Calculation setup: LDA, code GPAW. The table gives ionisation energy, electron affinity, band gap and surface energy for 13 films that contain tin.

```
crystal            crystal structure    film  ionisation energy (eV)  electron affinity (eV)  band gap (eV)  surface energy (J/m²)
GeSnTe2(010)                      Cm   6.4 Å                     4.7                   4.428          0.242                   0.51
SnPbTe2(11-20)                  R-3m   8.9 Å                     4.7                   4.208          0.528                   0.39
Ge2SnTe2Se(11-20)               P3m1   8.3 Å                     4.8                   4.310          0.539                   0.42
ZrSnS4(110)                     Imma   5.1 Å                     6.2                   5.298          0.863                   0.51
GeSnS2(010)                       Cm   3.9 Å                     5.0                   3.995          1.046                   0.29
MgSnSeS(11-20)                   R3m   7.8 Å                     4.9                   3.681          1.221                   0.52
SnS2(110)                      I-42d   9.5 Å                     6.4                   5.145          1.254                   0.70
ZnSnO3(001)                     C2/m  17.4 Å                     8.0                   6.553          1.431                   0.86
HfSnS3(010)                     Pnma   5.5 Å                     5.9                   4.438          1.478                   0.81
TiSnO4(100)                    I-4m2   5.7 Å                     6.7                   4.500          2.175                   0.94
Sr2TiSnO6(100)                  I4/m   8.3 Å                     6.5                   4.093          2.440                   1.36
Ba2SnO4(001)                  I4/mmm   6.6 Å                     4.0                   1.471          2.482                   0.64
MgSnO3(0001)                     R-3  18.6 Å                     6.3                   3.306          3.009                   1.12
```

Ionisation energy ranges from 4.0 eV for Ba2SnO4(001) to 8.0 eV for ZnSnO3(001). In most cases, the crystal with the higher surface energy also has the higher ionisation energy. Ba2SnO4(001) and GeSnS2(010) do not fit the tendency. The surface energy of Ba2SnO4(001) is higher (0.64 J/m² against 0.29 J/m²), while its ionisation energy is lower (4.0 eV against 5.0 eV). 3 of the crystals contain tellurium. Their mean ionisation energy is 4.7 eV, compared with 6.0 eV for the rest.